Crystals that contain arsenic: density and volume per atom

SIESTA 5.4.2 calculations with WC give the density and volume per atom of the 20 crystals that contain arsenic listed here. Mean atomic masses are taken from the formulas rather than computed. Whether every one of these crystals can be made is not shown by these calculations. Some exist only on paper.

| crystal | mean atomic mass (u) | density (g/cm³) | volume per atom (Å³) |
|---|---|---|---|
| PdAs2 (Pa-3) | 85 | 7.742 | 18.322 |
| NbAs (rock salt) | 84 | 7.679 | 18.145 |
| LaZn2InAs (P4/nmm) | 92 | 7.110 | 21.460 |
| ZrAs (rock salt) | 83 | 6.928 | 19.911 |
| GaInBiAs (Pmm2) | 117 | 6.386 | 30.451 |
| Mg2In4SbAs (Cc) | 88 | 5.841 | 25.038 |
| B2SbAs (P-4m2) | 55 | 5.640 | 16.068 |
| In3Sb2As (P3m1) | 110 | 5.559 | 33.001 |
| ZnSnAs2 (I-42d) | 83 | 5.461 | 25.384 |
| In6Sb4AsP (P3m1) | 107 | 5.459 | 32.493 |
| Ga3As2N (P3m1) | 62 | 5.378 | 19.195 |
| AlGa2InAs2N2 (Pm) | 57 | 5.368 | 17.752 |
| AlGa2InAs2N2 (P3m1) | 57 | 5.315 | 17.929 |
| CdSiAs2 (I-42d) | 73 | 4.986 | 24.177 |
| Al2Ga3Sb3As2 (Cm) | 78 | 4.850 | 26.645 |
| Sr3AsN (Pm-3m) | 70 | 4.529 | 25.799 |
| Al2GaAs2N (P3m1) | 48 | 4.248 | 18.735 |
| Al2GaInSbAsP2 (Pm) | 62 | 4.182 | 24.673 |
| MgGeAs2 (I-42d) | 62 | 4.054 | 25.271 |
| Mg3As2P4 (P-43m) | 39 | 2.822 | 22.662 |

The density ranges from 2.822 g/cm³ for Mg3As2P4 to 7.742 g/cm³ for PdAs2. Mean atomic mass and density tend to increase together across the table. Al2Ga3Sb3As2 and B2SbAs run against this trend. The mean atomic mass of Al2Ga3Sb3As2 is higher (78 u against 55 u), but its density is lower (4.850 g/cm³ against 5.640 g/cm³). Al2Ga3Sb3As2 is less dense than B2SbAs despite its heavier atoms, because they take up more room (26.645 Å³ against 16.068 Å³ per atom). In6Sb4AsP likewise departs from the trend relative to ZrAs, combining a higher mean atomic mass (107 u vs. 83 u) with a lower density (5.459 g/cm³ vs. 6.928 g/cm³). Although its atoms are heavier, In6Sb4AsP is the less dense of the two. Its volume per atom is 32.493 Å³, against 19.911 Å³ for ZrAs. A mean density of 4.154 g/cm³ holds for the 3 crystals that contain phosphorus, compared with 5.710 g/cm³ for the others. NbAs and ZnSnAs2 have nearly the same mean atomic mass (84 u and 83 u) but clearly different densities (7.679 g/cm³ and 5.461 g/cm³).